For 7 crystals of space group P-43m, density, volume per atom and formation energy were calculated with LDA, using CP2K. The table gives the results.

```json
[
  {"crystal": "Al4P3N", "density (g/cm³)": 2.628, "volume per atom (Å³)": 17.0, "formation energy (eV/atom)": -0.739},
  {"crystal": "B4P3N", "density (g/cm³)": 3.172, "volume per atom (Å³)": 9.8, "formation energy (eV/atom)": -0.423},
  {"crystal": "Ga4P3N", "density (g/cm³)": 4.627, "volume per atom (Å³)": 17.3, "formation energy (eV/atom)": -0.366},
  {"crystal": "GaIn3N4", "density (g/cm³)": 6.886, "volume per atom (Å³)": 14.2, "formation energy (eV/atom)": -0.318},
  {"crystal": "Ga3InAs4", "density (g/cm³)": 5.507, "volume per atom (Å³)": 23.5, "formation energy (eV/atom)": -0.283},
  {"crystal": "In4AsP3", "density (g/cm³)": 5.095, "volume per atom (Å³)": 25.5, "formation energy (eV/atom)": -0.215},
  {"crystal": "Si3Sn5", "density (g/cm³)": 5.114, "volume per atom (Å³)": 27.5, "formation energy (eV/atom)": 0.128}
]
```

0.128 eV/atom for Si3Sn5 is the highest formation energy listed. The lowest is -0.739 eV/atom, for Al4P3N. The table shows a tendency: a larger volume per atom goes mostly with a higher formation energy. Against the trend, Al4P3N has a larger volume per atom than B4P3N, 17.0 Å³ against 9.8 Å³, and a formation energy that is lower, -0.739 eV/atom against -0.423 eV/atom. No steady trend in formation energy appears down the group: B4P3N -0.423 eV/atom, Al4P3N -0.739 eV/atom, Ga4P3N -0.366 eV/atom. Compare Al4P3N (volume per atom 17.0 Å³, formation energy -0.739 eV/atom) with Ga4P3N (volume per atom 17.3 Å³, formation energy -0.366 eV/atom). Close in the first, clearly apart in the second. Averaged over the 4 crystals that contain nitrogen, the formation energy comes to -0.462 eV/atom. Over the others it comes to -0.123 eV/atom.